# Table of density of states near the Fermi level, density, formation energy and band gap for crystals of space group P31m

The table below lists the calculated density of states near the Fermi level, density, formation energy and band gap of 7 crystals of space group P31m, obtained with PBEsol in GPAW 26.7.0.

| crystal | DOS within 0.2 eV of the Fermi level (states/eV per atom) | density (g/cm³) | formation energy (eV/atom) | band gap (eV) |
|---|---|---|---|---|
| PtBi2 | 0.4 | 13.33 | −0.2364 | 0.0 |
| NiBi2 | 0.4 | 11.33 | −0.0448 | 0.0 |
| PdBi2 | 0.4 | 11.60 | −0.2318 | 0.0 |
| HfMoC | 0.6 | 11.51 | −0.4892 | 0.0 |
| TiMoC | 0.6 | 7.02 | −0.5513 | 0.0 |
| ZrMoC | 0.6 | 7.88 | −0.4677 | 0.0 |
| AlMoC | 0.7 | 6.31 | 0.0049 | 0.0 |

The density ranges from 6.31 g/cm³ for AlMoC up to 13.33 g/cm³ for PtBi2. Density of states near the Fermi level and density tend to move in opposite directions here, a higher density of states near the Fermi level mostly coming with a lower density. Against the tendency, HfMoC combines a higher density of states near the Fermi level than NiBi2 (0.6 states/eV per atom against 0.4 states/eV per atom) with a density that is higher (11.51 g/cm³ against 11.33 g/cm³). Going down a group for a single element gives the series TiMoC 7.02 g/cm³, ZrMoC 7.88 g/cm³, HfMoC 11.51 g/cm³, along which the density increases at every step.